Computed values of density of states near the Fermi level, band gap and surface energy for films with (010) faces that contain selenium

For 7 films with (010) faces that contain selenium, the density of states near the Fermi level, band gap and surface energy were calculated with PBEsol, using Quantum ESPRESSO 7.5, and are given below.

| crystal | crystal structure | film | DOS within 0.2 eV of the Fermi level (states/eV per atom) | band gap (eV) | surface energy (J/m²) |
|---|---|---|---|---|---|
| Pt3TeSe4S(010) | Cm | 5.7 Å | 0.5 | 0.0 | 0.95 |
| PdSe2(010) | Pa-3 | 9.4 Å | 0.4 | 0.0 | 0.35 |
| Pd7Se2(010) | P2_1/c | 5.3 Å | 0.9 | 0.0 | 1.19 |
| V2CoSe4(010) | C2/m | 5.0 Å | 0.6 | 0.0 | 0.69 |
| Pt2Te3Se(010) | Cm | 4.0 Å | 0.7 | 0.0 | 0.66 |
| CuSe2(010) | Pnnm | 12.2 Å | 0.5 | 0.0 | 0.28 |
| Ti9Se2(010) | Pbam | 7.7 Å | 1.5 | 0.0 | 1.60 |

No crystal in the table had a surface energy above that of Ti9Se2(010), which was 1.60 J/m², or below that of CuSe2(010), which was 0.28 J/m². Crystals with a higher density of states near the Fermi level mostly had a higher surface energy as well. The tendency did not hold for Pt2Te3Se(010) and Pt3TeSe4S(010). Pt2Te3Se(010) had a density of states near the Fermi level of 0.7 states/eV per atom and a surface energy of 0.66 J/m², while Pt3TeSe4S(010) had 0.5 states/eV per atom and 0.95 J/m², so the higher density of states near the Fermi level came with the lower surface energy.